Crystals of space group R3 and their band gap and volume per atom

Here we collect 12 crystals of space group R3. For each one the table gives the band gap and volume per atom, calculated with r2SCAN using VASP.

| crystal | band gap (eV) | volume per atom (Å³) |
|---|---|---|
| Si3Ge3N8 | 3.61 | 10.403 |
| Li4Ta3NbO12 | 4.10 | 10.530 |
| ScIn5N6 | 0.92 | 15.444 |
| Si4GeSn3 | 0.00 | 23.289 |
| AlRuBi2O6 | 0.00 | 11.727 |
| Zr6CN3 | 0.00 | 14.717 |
| NaTi2BiO6 | 3.03 | 11.745 |
| Lu3GaO6 | 4.44 | 12.593 |
| TiAl9Ni2Pt3 | 0.00 | 15.695 |
| Ga3SbN2 | 0.00 | 17.670 |
| Ru4Si3Ge | 0.25 | 13.373 |
| AlGaIn2O6 | 2.78 | 10.874 |

If you compare pairs of crystals, the one with the larger volume per atom mostly has the smaller band gap. Compare ScIn5N6 with AlRuBi2O6: ScIn5N6 has a larger volume per atom (15.444 Å³ versus 11.727 Å³), and still its band gap of 0.92 eV is larger than the 0.00 eV of AlRuBi2O6. A further counterexample: Lu3GaO6 has a larger volume per atom than AlGaIn2O6 (12.593 Å³ and 10.874 Å³), yet the band gap of Lu3GaO6 is larger, at 4.44 eV against 2.78 eV for AlGaIn2O6. Crystals that contain oxygen (5 of them) have a mean volume per atom of 11.494 Å³, whereas the other crystals average 15.799 Å³. AlRuBi2O6 and NaTi2BiO6 almost match in volume per atom, at 11.727 Å³ and 11.745 Å³, but differ clearly in band gap, at 0.00 eV and 3.03 eV. The largest volume per atom in the table belongs to Si4GeSn3 (23.289 Å³). The smallest volume per atom belongs to Si3Ge3N8 (10.403 Å³).

Keep in mind that not every crystal listed here has necessarily been made. Some are known only from calculations, and these calculations cannot show whether they can be made.